## Linear thermal expansion coefficient at 300 K, transverse speed of sound and entropy at 298 K of crystals that contain germanium

For 6 crystals that contain germanium, the linear thermal expansion coefficient at 300 K, transverse speed of sound and entropy at 298 K were calculated with PET-OMAD-S using UPET 0.3.1, and the results are collected in the table. The column for mean atomic mass was filled in from the formulas, not from the calculations.

| crystal | mean atomic mass (u) | linear thermal expansion at 300 K (×10⁻⁶/K) | transverse speed of sound (km/s) | entropy at 298 K (J/(K·mol of atoms)) |
|---|---|---|---|---|
| BaGe2 (CdI2 type) | 94.20 | 18 | 2.2 | 41 |
| Ni2SiGe3 (Pn-3m) | 60.56 | 14 | 2.3 | 30 |
| ZnGeP2 (I-42d) | 49.99 | 5 | 3.3 | 27 |
| Si2Ge (P3m1) | 42.93 | 3 | 3.7 | 24 |
| CdGeN2 (R-3m) | 53.26 | 11 | 3.0 | 22 |
| Si7Ge (Amm2) | 33.65 | 2 | 4.2 | 22 |

The ranking by transverse speed of sound turned out to be the ranking by mean atomic mass read backwards, with no exception.